Computed bulk modulus and formation energy, crystals of space group C2/m

This table collects bulk modulus and formation energy for 16 crystals of space group C2/m, all obtained from MACE-MPA-0+D3(BJ) calculations in MACE 0.3.16.

```
crystal       bulk modulus (GPa)  formation energy (eV/atom)
AgAsBr4                     16.6                       -0.64
Bi4Te4SeS                   36.1                       -0.34
Sb4Te3S3                    28.2                       -0.20
Y2InN3                     160.4                       -1.22
HfSn4S10                    43.4                       -0.77
Sc3Ga2InN6                 201.3                       -1.03
Ba2TaBiO6                  133.9                       -2.77
Ti2Sn3S10                   47.6                       -0.86
La3Sc2N5                   131.0                       -1.59
ScIn2Cu3O6                 127.2                       -1.66
Sr2TaBiO6                  128.5                       -2.78
Mg2ZnCdSe2S2                74.1                       -0.98
Zr2Hf3S10                   47.3                       -1.68
Zr3Se4S2                    36.6                       -1.45
YAlO3                      164.7                       -3.35
CaMg2Hg3O6                  88.4                       -1.78
```

As a rule, the formation energy is lower for the crystals whose bulk modulus is higher. The tendency does not hold for Sc3Ga2InN6 and CaMg2Hg3O6. Although Sc3Ga2InN6 has the higher bulk modulus, 201.3 GPa against 88.4 GPa, its formation energy of -1.03 eV/atom is higher than the -1.78 eV/atom of CaMg2Hg3O6. Y2InN3 also runs against the tendency. Its bulk modulus is higher than that of Zr2Hf3S10 (160.4 GPa against 47.3 GPa), yet its formation energy is higher than that of Zr2Hf3S10 (-1.22 eV/atom against -1.68 eV/atom). The 5 crystals that contain oxygen have a mean formation energy of -2.47 eV/atom. The others average -0.98 eV/atom.